This section reports the band gaps of 6 crystals that contain rhenium. The values were calculated with VASP, using mBJ. Prior to these calculations, the structures had been relaxed using r2SCAN. No calculation is involved in the mean atomic mass, which is determined by the formula.

```
crystal,mean atomic mass (u),band gap (eV)
ReTeS (F-43m),115.3,0.3
Re2MoSe4 (P1),112.0,1.3
LiRePb2O6 (Fm-3m),70.4,1.9
Ca2LiReO6 (Fm-3m),36.9,2.7
Sr2LiReO6 (Fm-3m),46.4,2.7
Ba2LiReO6 (Fm-3m),56.4,2.8
```

- The band gaps roughly run against the mean atomic masses, with the smaller band gaps found mostly among the crystals of higher mean atomic mass.
- This does not hold for Ba2LiReO6 compared with Ca2LiReO6. With a higher mean atomic mass, 56.4 u versus 36.9 u, Ba2LiReO6 nonetheless has a larger band gap, 2.8 eV versus 2.7 eV.
- The smallest band gap was calculated for ReTeS, 0.3 eV, whereas Ba2LiReO6 reaches the largest band gap in the set, 2.8 eV.